This entry records calculated surface energy, mean nearest-neighbour distance and band gap for 14 films that contain aluminium. All values were obtained with r2SCAN as implemented in the unnamed code.

| crystal | crystal structure | film | surface energy (J/m²) | mean nearest-neighbour distance (Å) | band gap (eV) |
|---|---|---|---|---|---|
| K2NaAlF6(110) | Fm-3m | 8.6 Å | 0.6 | 2.0191 | 6.3 |
| Y3AlN4(11-20) | R-3m | 5.0 Å | 2.4 | 2.1551 | 0.5 |
| Y2Sc3AlN6(010) | C2/m | 14.6 Å | 2.4 | 2.1585 | 0.8 |
| Al2In2P3N(11-20) | P3m1 | 3.8 Å | 0.6 | 2.2022 | 2.4 |
| AlSiP3(001) | Pnma | 6.1 Å | 0.5 | 2.2672 | 1.4 |
| Al2CoNi(110) | P4/mmm | 5.9 Å | 2.1 | 2.4227 | 0.0 |
| Al3SbAs2(11-20) | P3m1 | 6.2 Å | 0.8 | 2.4760 | 0.4 |
| Al3CoRu2(100) | Cmmm | 4.1 Å | 2.6 | 2.4920 | 0.0 |
| Al2Cu2Pt(001) | C2/m | 17.8 Å | 1.6 | 2.5015 | 0.0 |
| Al3Ni2Au3(110) | P4mm | 11.5 Å | 1.0 | 2.5428 | 0.0 |
| Al4Cu3(100) | C2/m | 8.7 Å | 1.1 | 2.5646 | 0.0 |
| Nb2Al3Cu(10-10) | P6_3/mmc | 13.3 Å | 2.3 | 2.6040 | 0.0 |
| TaNbAl6(010) | C2/m | 9.6 Å | 2.2 | 2.6905 | 0.0 |
| AlAu2(001) | I4/mmm | 8.7 Å | 1.3 | 2.7179 | 0.0 |

In most cases, a crystal with a larger band gap has a smaller mean nearest-neighbour distance. Al2In2P3N(11-20) and Y3AlN4(11-20) run against this tendency. Al2In2P3N(11-20) has the larger band gap of the two (2.4 eV against 0.5 eV), yet its mean nearest-neighbour distance is larger (2.2022 Å against 2.1551 Å). Of the crystals in the table, AlAu2(001) has the largest mean nearest-neighbour distance (2.7179 Å) and K2NaAlF6(110) the smallest (2.0191 Å).